# Shear modulus, Poisson's ratio and longitudinal speed of sound of crystals of space group Fm-3m, calculated values

The table below gives the shear modulus, Poisson's ratio and longitudinal speed of sound of 19 crystals of space group Fm-3m, as calculated with PBEsol in VASP.

| crystal | shear modulus (GPa) | Poisson's ratio | longitudinal speed of sound (km/s) |
|---|---|---|---|
| K2GaAgF6 | 13 | 0.3953 | 4.28 |
| Sr2HfTiO6 | 107 | 0.2539 | 7.06 |
| Ca3Al | 16 | 0.2615 | 4.93 |
| Cs2MnCl6 | 7 | 0.2701 | 2.48 |
| Cs2PtBr6 | 7 | 0.2542 | 1.96 |
| Ba2TiMoO6 | 108 | 0.2568 | 7.01 |
| Cs2SnI6 | 5 | 0.2962 | 1.94 |
| CsRbCd2Br6 | 13 | 0.3075 | 3.18 |
| Rb2SnCl6 | 7 | 0.2721 | 2.63 |
| Rb2NaRhF6 | 25 | 0.2704 | 4.20 |
| Ba2MnTeO6 | 38 | 0.3692 | 5.22 |
| K2SeBr6 | 7 | 0.2912 | 2.56 |
| K2SnCl6 | 7 | 0.2819 | 2.98 |
| Sr2ScNbO6 | 97 | 0.2532 | 7.52 |
| Cs2SnCl6 | 6 | 0.2659 | 2.32 |
| Cs2InAgF6 | 14 | 0.3677 | 3.48 |
| NbVIr6 | 231 | 0.2302 | 5.89 |
| KBa2BrO6 | 39 | 0.3060 | 5.04 |
| Ba2BiAsO6 | 67 | 0.2931 | 5.50 |

Crystals with a higher longitudinal speed of sound tend, on the whole, to have a higher shear modulus as well. The tendency does not hold for Sr2ScNbO6 and NbVIr6. With a longitudinal speed of sound of 7.52 km/s, Sr2ScNbO6 lies above NbVIr6 at 5.89 km/s, yet the shear modulus of Sr2ScNbO6 is lower, with 97 GPa against 231 GPa.